Computed mean nearest-neighbour distance, electron affinity, minimum direct gap and ionisation energy for a set of films that contain lead

For 10 films that contain lead, the mean nearest-neighbour distance, electron affinity, minimum direct gap and ionisation energy were calculated with PBEsol in CP2K and are given in the table.

```
crystal         crystal structure                     film  mean nearest-neighbour distance (Å)  electron affinity (eV)  minimum direct gap (eV)  ionisation energy (eV)
CdPbF4(001)                     –   8 Å, Cd at the surface                                 2.29                    3.80                     3.89                    7.40
PbF2(001)                       –   8 Å, Pb at the surface                                 2.41                    2.09                     4.49                    6.39
SnPbSeS(11-20)                R3m                    4.3 Å                                 2.71                    3.33                     1.46                    4.66
CdPbSe2(10-10)             P6_3mc                   11.0 Å                                 2.71                    4.11                     1.25                    5.32
SnPbTeS(100)                 Pmmn                    4.4 Å                                 2.76                    3.58                     1.08                    4.45
Pb2SeS(100)                Pmn2_1                    8.6 Å                                 2.82                    3.50                     1.09                    4.50
PbS(001)                rock salt                   15.0 Å                                 2.87                    3.63                     0.66                    4.28
Pb4TeSe2S(100)               C2/m                   14.2 Å                                 2.88                    4.30                     1.01                    5.29
GePbTe2(100)                    –  12 Å, Pb at the surface                                 3.01                    3.88                     0.49                    4.17
PbTe(001)               rock salt                   13.1 Å                                 3.09                    3.39                     0.89                    4.28
```

Minimum direct gap ranges from 0.49 eV for GePbTe2(100) to 4.49 eV for PbF2(001). On the whole, as mean nearest-neighbour distance rises, minimum direct gap falls, with some departures. PbF2(001) goes against this: its mean nearest-neighbour distance is larger than that of CdPbF4(001) (2.41 Å against 2.29 Å), yet its minimum direct gap is larger (4.49 eV against 3.89 eV). The 4 crystals that contain tellurium have a mean minimum direct gap of 0.87 eV, the others one of 2.14 eV.